**Crystals that contain aluminium: band gap and effective electron mass**

This table collects calculated band gap and effective electron mass for 13 crystals that contain aluminium, obtained with mTASK as implemented in VASP. Structural relaxation preceded the calculations and was done with HSE06. From the formula alone follows the mean atomic mass, so this column is not a calculated result.

```
crystal	structure	band gap (eV)	mean atomic mass (u)	electron mass (mₑ)
AlAgHg2Te4	I-42m	0.94	130.80	0.088
AlCdAgHgTe4	I-4	1.53	119.78	0.138
AlCd2AgTe4	I-42m	2.29	108.76	0.165
AlAuHg2S4	I-42m	0.98	94.17	0.160
AlAgHg2S4	I-42m	1.61	83.03	0.208
ScAlGa4In2As8	Pm	1.05	73.74	0.094
NaAlHg2S4	I-42m	2.18	72.42	0.233
ZrAl2PbO6	R32	3.16	44.84	1.344
ZnAlPS	R3m	3.66	38.85	0.370
Sc4AlInN6	Cmmm	1.32	33.81	0.340
SrZrAl2O6	R32	4.79	32.88	1.416
AlCuO2	R-3m	2.65	30.63	0.726
Sc2AlN3	I4/mmm	1.20	26.49	0.280
```

Crystals with a larger band gap mostly have a larger effective electron mass as well. For AlCd2AgTe4 and Sc4AlInN6, the tendency is reversed. Although AlCd2AgTe4 has the larger band gap (2.29 eV against 1.32 eV), its effective electron mass of 0.165 mₑ is smaller than that of Sc4AlInN6, 0.340 mₑ. In the data for AlCdAgHgTe4 and Sc2AlN3, too, the tendency does not hold. The band gap is larger for AlCdAgHgTe4 (1.53 eV) than for Sc2AlN3 (1.20 eV), yet the effective electron mass of AlCdAgHgTe4 is smaller, with 0.138 mₑ against 0.280 mₑ.